### Distance to the site's neighbours, change in volume per atom and density of states near the Fermi level of point defects in crystals that contain magnesium: calculated values

For 13 point defects in crystals that contain magnesium, the distance to the site's neighbours, change in volume per atom and density of states near the Fermi level were calculated with Quantum ESPRESSO 7.5 at the PBEsol level. The results are given in the table.

| crystal | crystal structure | defect | mean distance to neighbours (Å) | change in volume (%) | DOS within 0.4 eV of the Fermi level (states/eV per atom) |
|---|---|---|---|---|---|
| MgSi2B2 | Pnnm | 25% N | 1.64 | -10.56 | 0.30 |
| MgCuSn | half-Heusler | Li-doped, cell of 24 atoms | 2.65 | -0.96 | 0.34 |
| MgPd5P | P4/mmm | Cu-doped, cell of 28 atoms | 2.75 | -0.91 | 0.40 |
| MgRh6P4 | P-6m2 | O-doped, cell of 33 atoms | 2.50 | -0.77 | 0.40 |
| MgCu2O3 | Pmmn | 16.7% N | 2.06 | -0.73 | 0.36 |
| MgAu2 | I4/mmm | 11.1% Zn | 2.81 | -0.71 | 0.30 |
| MgZn2 | P6_3/mmc | 8.33% Li | 3.00 | -0.57 | 0.25 |
| MgZnCu | Imma | 25% Cd | 2.96 | -0.25 | 0.23 |
| Mg3InAg4 | R-3m | Au-doped, cell of 32 atoms | 3.03 | -0.06 | 0.26 |
| MgTl | CsCl type | 25% Sn | 3.13 | 0.11 | 0.42 |
| MgScGe2 | Amm2 | 25% Na | 2.95 | 2.90 | 0.42 |
| MgCuSb | half-Heusler | Hg-doped, cell of 24 atoms | 2.83 | 4.08 | 0.17 |
| Li2MgMnPd4 | R-3m | 25% In | 2.87 | 7.33 | 0.44 |

- Of all entries, MgTl with 25% Sn has the largest distance to the site's neighbours and MgSi2B2 with 25% N the smallest, with 3.13 Å and 1.64 Å respectively.
- Where the change in volume per atom is larger, the distance to the site's neighbours is mostly larger too.
- Not every pair fits. For Hg-doped MgCuSb the change in volume per atom is 4.08 % and the distance to the site's neighbours is 2.83 Å. For MgZn2 with 8.33% Li they are -0.57 % and 3.00 Å. The distance to the site's neighbours of Hg-doped MgCuSb is smaller, although its change in volume per atom is larger.
- A further exception is observed for Li2MgMnPd4 with 25% In and Au-doped Mg3InAg4: the change in volume per atom of Li2MgMnPd4 with 25% In is larger (7.33 % against -0.06 %), but its distance to the site's neighbours is smaller than that of Au-doped Mg3InAg4 (2.87 Å against 3.03 Å).